## Computed distance to the site's neighbours and change in volume per atom across bismuth-doped crystals that contain tin

For 11 bismuth-doped crystals that contain tin, the distance to the site's neighbours and change in volume per atom were calculated with r2SCAN using VASP, and the table gives the results.

```
crystal,crystal structure,defect,mean distance to neighbours (Å),change in volume (%)
Ge3Sn3TeSe5,P3m1,"Bi-doped, cell of 36 atoms",3.140,-0.346
Pd3Sn,Cu3Au type,"Bi-doped, cell of 32 atoms",2.878,0.749
Si3Sn2C,P3m1,"Bi-doped, cell of 24 atoms",2.870,1.230
In2CdSnAs4,I-42m,"Bi-doped, cell of 32 atoms",2.779,1.300
SiGeSn,P3m1,"Bi-doped, cell of 36 atoms",2.759,2.060
Si4GeSn2C5,Pm,"Bi-doped, cell of 24 atoms",2.562,1.966
Si4GeSnC4,I-4,"Bi-doped, cell of 40 atoms",2.485,1.749
ZnSnO3,R32,"Bi-doped, cell of 40 atoms",2.340,4.279
Hf2SiSnO8,Pmmm,"Bi-doped, cell of 36 atoms",2.219,2.018
HfSn3O8,Cmmm,"Bi-doped, cell of 24 atoms",2.210,3.294
GeSn3O8,Pmmm,"Bi-doped, cell of 24 atoms",2.163,3.511
```

Where the distance to the site's neighbours is larger, the change in volume per atom is usually smaller. Bi-doped SiGeSn and Bi-doped Si4GeSnC4 run against this tendency: Bi-doped SiGeSn has the larger distance to the site's neighbours (2.759 Å against 2.485 Å), yet its change in volume per atom is larger, 2.060 % against 1.749 %. The comparison of Bi-doped ZnSnO3 with Bi-doped HfSn3O8 gives one more exception. Although Bi-doped ZnSnO3 has the larger distance to the site's neighbours (2.340 Å against 2.210 Å), its change in volume per atom is larger than that of Bi-doped HfSn3O8 (4.279 % against 3.294 %). Bi-doped Ge3Sn3TeSe5 has the largest distance to the site's neighbours, 3.140 Å, while Bi-doped GeSn3O8 has the smallest, 2.163 Å.